Below are densities of states near the Fermi level for 11 crystals of space group P3m1 that contain carbon, as obtained from calculations with r2SCAN in the unnamed code. Relaxation of the structures had been done separately with PBE. The mean atomic mass is not a calculated result. It follows from the chemical formula.

| crystal | mean atomic mass (u) | DOS within 0.2 eV of the Fermi level (states/eV per atom) |
|---|---|---|
| GePb3C2 | 119.71 | 0.25 |
| Ge2SnPb3C2 | 113.70 | 0.22 |
| TaW2Mo2C5 | 80.06 | 0.27 |
| Nb2WCN2 | 68.28 | 0.15 |
| TiWCN | 64.43 | 0.13 |
| NbMo2CN2 | 54.14 | 0.32 |
| TiV3SnC3 | 44.43 | 0.53 |
| Si3GeSn2C4 | 44.23 | 0.10 |
| NbSiC2 | 36.25 | 0.21 |
| TiSi3SnC3 | 35.86 | 0.27 |
| VSiC2 | 25.76 | 0.38 |

The density of states near the Fermi level ranges from 0.10 states/eV per atom for Si3GeSn2C4 to 0.53 states/eV per atom for TiV3SnC3. No clear relation between mean atomic mass and density of states near the Fermi level is seen in this table. TiV3SnC3 and Si3GeSn2C4 are nearly matched in mean atomic mass, at 44.43 u and 44.23 u. Their density of states near the Fermi level values, 0.53 states/eV per atom and 0.10 states/eV per atom, are not.